This entry gives the calculated Fermi velocity and density for 6 crystals that contain cadmium, obtained with vdW-DF-cx in Quantum ESPRESSO 7.5.

| crystal | structure | mean Fermi velocity (×10⁵ m/s) | density (g/cm³) |
|---|---|---|---|
| CdO | CsCl type | 1.6 | 8.84 |
| CdO | rock salt | 2.4 | 8.17 |
| LiCdAg2 | Heusler | 12.1 | 8.16 |
| InCd2Ag | F-43m | 12.8 | 8.90 |
| CdAg2Au | Heusler | 13.6 | 12.45 |
| MgCdAg2 | Heusler | 13.8 | 8.14 |

The table reveals no clear link between the density and the Fermi velocity.